For 8 crystals with the wurtzite structure we calculated the mean nearest-neighbour distance, minimum direct gap and lattice parameter c with PBE+D3, using VASP, and the results are collected in the following table.

| crystal | mean nearest-neighbour distance (Å) | minimum direct gap (eV) | c (Å) |
|---|---|---|---|
| CdTe | 2.829 | 0.73 | 7.5744 |
| CdSe | 2.648 | 0.62 | 7.0683 |
| ZnTe | 2.643 | 1.27 | 7.0920 |
| CdS | 2.537 | 1.19 | 6.7591 |
| ZnS | 2.331 | 2.23 | 6.2382 |
| GaN | 1.957 | 1.82 | 5.2207 |
| BP | 1.954 | 2.74 | 5.2806 |
| SiC | 1.887 | 3.96 | 5.0562 |

CdTe has the largest lattice parameter c here, 7.5744 Å, while SiC has the smallest lattice parameter c, 5.0562 Å. As a rule of thumb for this table, the mean nearest-neighbour distance is larger in crystals whose lattice parameter c is larger. ZnTe and CdSe go against this. Although ZnTe has the larger lattice parameter c of the two, 7.0920 Å against 7.0683 Å, its mean nearest-neighbour distance is smaller, 2.643 Å against 2.648 Å. Taking only the 3 crystals that contain cadmium, we get a mean lattice parameter c of 7.1339 Å. The other crystals give 5.7775 Å.